Below are the band gap and volume per atom of 14 crystals of space group R3m. These were computed, not measured. We used r2SCAN as run in GPAW.

| crystal | band gap (eV) | volume per atom (Å³) |
|---|---|---|
| RbClO3 | 5.6 | 17.25 |
| NaCSN | 4.1 | 19.53 |
| TiSnPb2O6 | 2.9 | 13.06 |
| KIO3 | 2.9 | 17.88 |
| AlInAsP | 1.7 | 24.26 |
| CsGeBr3 | 1.5 | 36.32 |
| NaBiPI | 1.3 | 29.68 |
| ZnFe4NiO8 | 0.7 | 10.69 |
| Si3Sn | 0.4 | 23.53 |
| AlAgSe2 | 0.0 | 25.17 |
| AlCu2Ag | 0.0 | 13.73 |
| CoNiPt2Si2 | 0.0 | 13.74 |
| ZrMoSiC | 0.0 | 14.52 |
| ZrVCN | 0.0 | 10.66 |

Volume per atom and band gap showed no clear relation in this table. The largest volume per atom belonged to CsGeBr3. It came to 36.32 Å³. The smallest belonged to ZrVCN, at 10.66 Å³.